### Films that contain nickel and their maximum atomic spin moment, surface energy and mean nearest-neighbour distance

The table lists the maximum atomic spin moment, surface energy and mean nearest-neighbour distance of 10 films that contain nickel, calculated with PBE in GPAW 26.7.0.

| crystal | crystal structure | film | max. spin moment of an atom (μB) | surface energy (J/m²) | mean nearest-neighbour distance (Å) |
|---|---|---|---|---|---|
| MnFe2Ni(110) | Pmmm | 4.1 Å | 3.61 | 2.36 | 2.42 |
| FeNi(010) | P4/mmm | 7.2 Å | 2.93 | 2.27 | 2.45 |
| Fe3Ni2(0001) | R-3m | 12.3 Å | 3.00 | 2.23 | 2.39 |
| Fe2Ni(10-10) | P-3m1 | 7.0 Å | 2.79 | 2.08 | 2.40 |
| MnNi3(111) | Cu3Au type | 8.2 Å | 3.54 | 2.03 | 2.49 |
| Fe2NiCu(110) | P4/mmm | 3.6 Å | 2.83 | 2.01 | 2.42 |
| Fe2CoNi(110) | P4/mmm | 4.1 Å | 2.91 | 1.91 | 2.39 |
| MnNiSb(110) | half-Heusler | 8.3 Å | 3.74 | 1.20 | 2.49 |
| CoNiF4(010) | Cmmm | 6.7 Å | 2.71 | 0.44 | 2.00 |
| Ga2NiSe4(101) | I-42m | 9.8 Å | 1.13 | 0.38 | 2.37 |

The largest maximum atomic spin moment in the table belongs to MnNiSb(110) (3.74 μB), the smallest maximum atomic spin moment to Ga2NiSe4(101) (1.13 μB). Mean nearest-neighbour distance and maximum atomic spin moment are positively correlated in this set: crystals whose mean nearest-neighbour distance is larger mostly have a larger maximum atomic spin moment. Fe2NiCu(110) and Fe3Ni2(0001) run counter to this tendency. With 2.42 Å, Fe2NiCu(110) has a larger mean nearest-neighbour distance than Fe3Ni2(0001) with 2.39 Å, but a smaller maximum atomic spin moment: 2.83 μB compared with 3.00 μB. Among the entries, 3 crystals contain manganese. Their mean maximum atomic spin moment is 3.63 μB, against 2.61 μB for the rest of the table.